The minimum optical phonon frequency and Debye temperature of crystals that contain cobalt

Calculations with PBEsol in VASP provided the minimum optical phonon frequency and Debye temperature of 9 crystals that contain cobalt, which are listed in the table below.

| crystal | min. optical phonon at Γ (cm⁻¹) | elastic Debye temperature (K) |
|---|---|---|
| NbCoSi (half-Heusler) | 292.85 | 553.23 |
| AlGa2Co2 (P-3m1) | 150.65 | 459.43 |
| ZrTiCo2P2 (P-4m2) | 166.82 | 545.38 |
| TiAlCoPt (Pmmm) | 73.77 | 394.15 |
| FeCo2Pt (Pmmm) | 119.17 | 409.61 |
| CoCu (P-3m1) | 90.01 | 438.83 |
| CdCoF4 (Cmmm) | 35.84 | 324.14 |
| Al4CoPtRu2 (P4/mmm) | 84.98 | 493.24 |
| NbCoRu2 (P4/mmm) | 144.48 | 489.26 |

The table shows a tendency for the Debye temperature to be higher in crystals whose minimum optical phonon frequency is higher. The comparison of AlGa2Co2 with Al4CoPtRu2 departs from the trend: the minimum optical phonon frequency is 150.65 cm⁻¹ for AlGa2Co2 and 84.98 cm⁻¹ for Al4CoPtRu2, but the Debye temperature is 459.43 K and 493.24 K, so AlGa2Co2 has the lower value. The Debye temperature ranges from 324.14 K for CdCoF4 to 553.23 K for NbCoSi.